For 6 crystals of two elements, I calculated the mean nearest-neighbour distance, density of states at the Fermi level and density with MS2, using GPAW. The values are collected below. For clarity, the mean atomic mass is derived from the formula and is not a calculated result.

```
crystal           mean nearest-neighbour distance (Å)  DOS at the Fermi level (states/eV per atom)  density (g/cm³)  mean atomic mass (u)
CaGa2 (P6/mmm)                                  2.748                                          0.4            4.514                 59.84
HgTe (rock salt)                                2.995                                          0.5           10.139                164.09
MnPd (CsCl type)                                2.679                                          0.6            9.050                 80.68
MnZn (CsCl type)                                2.552                                          0.3            7.812                 60.16
MnHg (CsCl type)                                2.848                                          0.5           11.927                127.76
LiGa2 (P6/mmm)                                  2.659                                          0.3            4.905                 48.80
```

As a rule, though not without exceptions, a higher mean atomic mass goes together with a higher density of states at the Fermi level in this table. An exception is HgTe: its mean atomic mass (164.09 u) is higher than that of MnPd (80.68 u), yet its density of states at the Fermi level (0.5 states/eV per atom) is lower than that of MnPd (0.6 states/eV per atom).